# Elastic constant C12, longitudinal speed of sound and elastic constant C11 calculated for crystals of space group P4/mmm that contain sulfur

The following table summarizes the elastic constant C12, longitudinal speed of sound and elastic constant C11 of 16 crystals of space group P4/mmm that contain sulfur, as calculated with SevenNet at the SevenNet-0 level. The mean atomic mass in the table is not a result of the calculations but follows directly from the chemical formula.

| crystal | C12 (GPa) | longitudinal speed of sound (km/s) | C11 (GPa) | mean atomic mass (u) |
|---|---|---|---|---|
| LaTiSO2 | 160 | 6.3 | 280 | 50 |
| GePb3S4 | 50 | 3.5 | 83 | 103 |
| CaSnSO2 | 75 | 6.4 | 256 | 45 |
| BaSnSO2 | 104 | 5.5 | 179 | 64 |
| HfSnSO2 | 107 | 5.4 | 327 | 72 |
| Ca2SO | 45 | 6.8 | 130 | 32 |
| MgZnS2 | 34 | 5.8 | 132 | 38 |
| TiSnSO2 | 129 | 6.3 | 317 | 46 |
| SnPbSO2 | 85 | 4.7 | 203 | 78 |
| NaInS | 17 | 3.0 | 31 | 57 |
| SrSnSO2 | 86 | 5.9 | 219 | 54 |
| Zr2SN | 199 | 6.4 | 259 | 57 |
| BaHfSO2 | 128 | 5.8 | 268 | 76 |
| TiCdSO2 | 110 | 7.0 | 394 | 45 |
| YPbPS | 73 | 4.3 | 123 | 90 |
| SnPb3S4 | 52 | 3.4 | 79 | 109 |

The elastic constant C11 ranges from 31 GPa for NaInS to 394 GPa for TiCdSO2. A tendency for the elastic constant C12 to be higher in crystals whose elastic constant C11 is higher can be seen in the table. This tendency does not hold for HfSnSO2 and Zr2SN. Although HfSnSO2 has the higher elastic constant C11 of the two (327 GPa against 259 GPa), its elastic constant C12, 107 GPa, is lower than that of Zr2SN, 199 GPa.